We calculated the density, effective electron mass and minimum direct gap of 9 crystals that contain beryllium with r2SCAN, using VASP 6.6.1, and collected the results in the table.

```
crystal     structure  density (g/cm³)  electron mass (mₑ)  minimum direct gap (eV)
BeCd5Se3S3       P3m1            4.945                0.15                    1.227
Be5HgTe6           Cm            5.707                0.36                    2.208
BeSe         wurtzite            4.230                0.39                    4.593
BePbS2           P3m1            5.094                0.54                    1.294
MgBe3Ge4P8         C2            3.290                0.56                    1.440
CsNaBeF4         P6_3            3.212                0.58                    7.210
RbNaBeF4         P6_3            2.832                0.62                    7.109
NaBeAgF4         P6_3            3.884                0.63                    3.031
KBe2BH2O3         R32            1.960                0.73                    5.612
```

Be5HgTe6 has the highest density, 5.707 g/cm³, and KBe2BH2O3 the lowest, 1.960 g/cm³. As a rule, the larger the effective electron mass, the lower the density, though not without exceptions. An exception is NaBeAgF4: its effective electron mass is larger than that of CsNaBeF4 (0.63 mₑ against 0.58 mₑ), yet its density is higher (3.884 g/cm³ against 3.212 g/cm³). Keep in mind that such calculations cannot show whether every one of these crystals can be made, and some are known only on paper.